Table of formation energy and volume per atom for crystals that contain tin

The following entries cover 12 crystals that contain tin. Their formation energy and volume per atom are calculated values, obtained with rVV10 in the unnamed code. The mean atomic mass requires no calculation beyond the formula itself.

| crystal | formation energy (eV/atom) | volume per atom (Å³) | mean atomic mass (u) |
|---|---|---|---|
| NbSnS4 (P-6m2) | -0.657 | 21.498 | 56.64 |
| NbSnSeS3 (Cm) | -0.728 | 23.912 | 64.46 |
| Sn4TeS7 (P3m1) | -0.203 | 24.425 | 68.91 |
| HfSn2Se2S4 (C2/m) | -0.736 | 24.828 | 78.01 |
| PtSn2Se2S4 (C2/m) | -0.460 | 23.347 | 79.85 |
| SrSnBr4 (P4/nmm) | -1.613 | 31.800 | 87.66 |
| PtSnSe2S2 (C2/m) | -0.386 | 23.802 | 89.31 |
| Ge3SnTe2Se2 (Pm) | -0.213 | 28.460 | 93.72 |
| ZnSnTeSe (Pm) | -0.337 | 30.134 | 97.67 |
| TiSnTe4 (P3m1) | -0.315 | 31.191 | 112.83 |
| GaGeSnSbTe5 (P3m1) | -0.154 | 31.124 | 113.42 |
| Hg6Sn2Te3Se5 (Pm) | -0.143 | 27.552 | 138.66 |

The formation energy ranges from -1.613 eV/atom for SrSnBr4 to -0.143 eV/atom for Hg6Sn2Te3Se5. As a rule, though not without exceptions, the crystals whose formation energy is higher also have the higher mean atomic mass. The tendency does not hold for Sn4TeS7 and PtSnSe2S2. With a formation energy of -0.203 eV/atom, Sn4TeS7 exceeds PtSnSe2S2 (-0.386 eV/atom), while its mean atomic mass of 68.91 u is lower than the 89.31 u of PtSnSe2S2. A mean formation energy of -0.228 eV/atom is found for the 6 crystals that contain tellurium, and one of -0.763 eV/atom for the remainder.